**Computed outward shift of the neighbours and gap between filled and empty levels of point defects in crystals that contain tin**

Calculated here with r2SCAN in VASP 6.6.1: outward shift of the neighbours and gap between filled and empty levels of 11 point defects in crystals that contain tin, one row per crystal.

\begin{tabular}{lrrrr}
\hline
crystal & crystal structure & defect & mean outward shift of neighbours (Å) & gap between filled and empty levels (eV) \\
\hline
Si3Ge4Sn3 & R3m & Si vacancy (next to 1 Ge and 3 Si), cell of 29 atoms & -0.53 & 0.00 \\
Si3Sn & P3m1 & Sn vacancy, cell of 35 atoms & -0.48 & 0.00 \\
Si2GeSn & P-4m2 & Si-on-Sn antisite, cell of 32 atoms & -0.17 & 0.43 \\
Ge3Sn & Cm & Ge-on-Sn antisite (next to 3 Ge and 1 Sn), cell of 24 atoms & -0.12 & 0.00 \\
HfGe2SnO8 & Cmm2 & O vacancy (site 4 of 4), cell of 23 atoms & -0.05 & 1.75 \\
BeSnAs2 & I-42d & As-on-Sn antisite, cell of 32 atoms & -0.03 & 0.00 \\
Cu2ZnSnS4 & I-42m & Zn-on-Cu antisite, cell of 32 atoms & 0.04 & 0.00 \\
SnSiO4 & P-42\_1m & Sn vacancy, cell of 23 atoms & 0.08 & 0.04 \\
MgSn2Pb3Se6 & P3m1 & Sn vacancy (site 1 of 2), cell of 35 atoms & 0.08 & 0.00 \\
Ge5Sn & Cm & Sn-on-Ge antisite (site 10 of 10), cell of 36 atoms & 0.13 & 0.00 \\
ZnSnN2 & R3m & Zn vacancy, cell of 27 atoms & 0.18 & 0.00 \\
\hline
\end{tabular}

At the top of the range sits the Zn vacancy in ZnSnN2, with an outward shift of the neighbours of 0.18 Å. The Si vacancy in Si3Ge4Sn3 is at the bottom with -0.53 Å. Plotted against each other, gap between filled and empty levels and outward shift of the neighbours scatter without a clear trend in this set. The 4 crystals that contain silicon have a mean outward shift of the neighbours of -0.28 Å, against 0.03 Å for the rest.